Maximum zone-centre phonon frequencies without LO shift for a set of crystals that contain oxygen

This table holds calculated values of the maximum zone-centre phonon frequencies without LO shift for 7 crystals that contain oxygen, obtained with PBE in VASP. The mean atomic mass in the table is not a result of the calculations but follows from the formula.

```
crystal,structure,"max. phonon at Γ, no LO shift (cm⁻¹)",mean atomic mass (u)
Mg2TiSnO6,P4mm,827.18,31.12
SiGe3O8,P2,786.09,31.16
YScO3,P3m1,542.97,36.37
BaZr2SnO6,Amm2,686.14,53.45
LuScO3,R32,602.11,53.58
CsNaTa2O6,P4/mmm,812.73,61.38
LaTaPb2O6,P4/mmm,791.12,83.03
```

The table shows no clear relation between the maximum zone-centre phonon frequency without LO shift and the mean atomic mass. Mg2TiSnO6 has the highest maximum zone-centre phonon frequency without LO shift in the table, 827.18 cm⁻¹, and YScO3 has the lowest, 542.97 cm⁻¹.